Calculations with AM05 in VASP gave the density and volume per atom of 12 crystals that contain copper, which the table reports. The mean atomic mass follows from the chemical formula and is not a result of the calculations.

| crystal | structure | density (g/cm³) | mean atomic mass (u) | volume per atom (Å³) |
|---|---|---|---|---|
| Cs2CuAuO2 | C2/m | 5.41 | 93.06 | 28.567 |
| In7CuAu4 | P-43m | 10.26 | 137.93 | 22.319 |
| VCu3Se4 | P-43m | 5.42 | 69.68 | 21.341 |
| YCu | CsCl type | 6.26 | 76.23 | 20.235 |
| BeCu3S4 | P-43m | 4.20 | 40.99 | 16.221 |
| Cu2Sb | P4/nmm | 8.75 | 82.95 | 15.746 |
| CuRu | R-3m | 10.92 | 82.31 | 12.516 |
| AlCu3 | Fm-3m | 7.52 | 54.41 | 12.008 |
| ZnNiCu2 | P4/mmm | 9.14 | 62.79 | 11.414 |
| NaNb2CuO6 | R3 | 5.38 | 36.83 | 11.379 |
| LiGaNi3Cu3 | Amm2 | 8.24 | 55.42 | 11.170 |
| AlCuO2 | P6_3/mmc | 5.11 | 30.63 | 9.948 |

In the table, the volume per atom of Cs2CuAuO2 (28.567 Å³) is the largest, and that of AlCuO2 (9.948 Å³) the smallest. The mean atomic mass and the volume per atom tend to rise together: where the mean atomic mass is higher, the volume per atom is mostly larger as well. The tendency does not hold for Cu2Sb compared with VCu3Se4. Although the mean atomic mass of Cu2Sb is higher, at 82.95 u against 69.68 u, its volume per atom of 15.746 Å³ is smaller than the 21.341 Å³ of VCu3Se4. The comparison of ZnNiCu2 with BeCu3S4 gives a further exception. Although the mean atomic mass of ZnNiCu2 is higher (62.79 u against 40.99 u), its volume per atom is smaller than that of BeCu3S4 (11.414 Å³ against 16.221 Å³).